Calculated minimum direct gaps of crystals that contain indium

Here we have calculated the minimum direct gaps for 8 crystals that contain indium, using PBE+D3(BJ) as the method and GPAW 26.7.0 as the program, and collected the results in a table. Before these calculations, the crystal structures had already been relaxed with a different method, r2SCAN. The values of mean atomic mass are not outcomes of the calculations but follow from the formula of each crystal.

```json
[
  {"crystal": "AlGa2InSb4", "structure": "Pmm2", "mean atomic mass (u)": 96.0, "minimum direct gap (eV)": 0.2},
  {"crystal": "AlGa2In2As5", "structure": "Cm", "mean atomic mass (u)": 77.1, "minimum direct gap (eV)": 0.2},
  {"crystal": "In4BP5", "structure": "Cm", "mean atomic mass (u)": 62.5, "minimum direct gap (eV)": 0.7},
  {"crystal": "In2O3", "structure": "R-3c", "mean atomic mass (u)": 55.5, "minimum direct gap (eV)": 1.2},
  {"crystal": "KInS2", "structure": "R-3m", "mean atomic mass (u)": 54.5, "minimum direct gap (eV)": 2.1},
  {"crystal": "KInAg2F6", "structure": "Fm-3m", "mean atomic mass (u)": 48.4, "minimum direct gap (eV)": 2.7},
  {"crystal": "GaInO3", "structure": "P6_3/mmc", "mean atomic mass (u)": 46.5, "minimum direct gap (eV)": 1.8},
  {"crystal": "Rb2KInF6", "structure": "Fm-3m", "mean atomic mass (u)": 43.9, "minimum direct gap (eV)": 5.6}
]
```

- The mean atomic mass and the minimum direct gap generally move in opposite directions here: where the mean atomic mass is higher, the minimum direct gap is usually smaller.
- The comparison of KInS2 with GaInO3 goes against the trend. Although KInS2 has the higher mean atomic mass of the two, 54.5 u rather than 46.5 u, its minimum direct gap is larger: 2.1 eV against 1.8 eV.
- Averaged over the 3 crystals that contain potassium, the minimum direct gap is 3.5 eV. For all the other crystals, the average is 0.8 eV.